Selected lead-doped crystals and their calculated substitution energy, change in volume per atom, maximum gap near the Fermi level and maximum atomic spin moment

For 8 lead-doped crystals, the substitution energy, change in volume per atom, maximum gap near the Fermi level and maximum atomic spin moment given here were obtained from calculations with PBE, performed in VASP 6.6.1.

```
crystal   crystal structure                      defect  substitution energy (eV)  change in volume (%)  max. gap near the Fermi level (eV)  max. spin moment of an atom (μB)
AlBN2                 P-4m2  Pb-doped, cell of 32 atoms                      8.66                   4.9                                2.14                              0.14
AlN               rock salt  Pb-doped, cell of 54 atoms                      9.83                   4.0                                2.09                              0.28
Al3GaO6                 R-3  Pb-doped, cell of 40 atoms                      4.91                   4.4                                2.06                              0.28
AlGaO3                  R3c  Pb-doped, cell of 40 atoms                      4.34                   3.2                                1.65                              0.24
AlGa3O6                  R3  Pb-doped, cell of 40 atoms                      7.39                   5.0                                1.44                              0.23
In2Ge2O7               C2/m  Pb-doped, cell of 33 atoms                      1.82                   1.7                                1.22                              0.22
Al4As3P               P-43m  Pb-doped, cell of 32 atoms                      2.16                   2.7                                0.72                              0.10
GaFe3O6                  R3  Pb-doped, cell of 40 atoms                      3.04                   3.4                                0.35                              3.78
```

In the present set, the substitution energy offers no clear indication of the maximum atomic spin moment. Of all the entries, Pb-doped GaFe3O6 shows the largest maximum atomic spin moment (3.78 μB), while Pb-doped Al4As3P shows the smallest maximum atomic spin moment (0.10 μB). All defects considered are neutral, with energies given relative to the pure elements as the source and sink of atoms.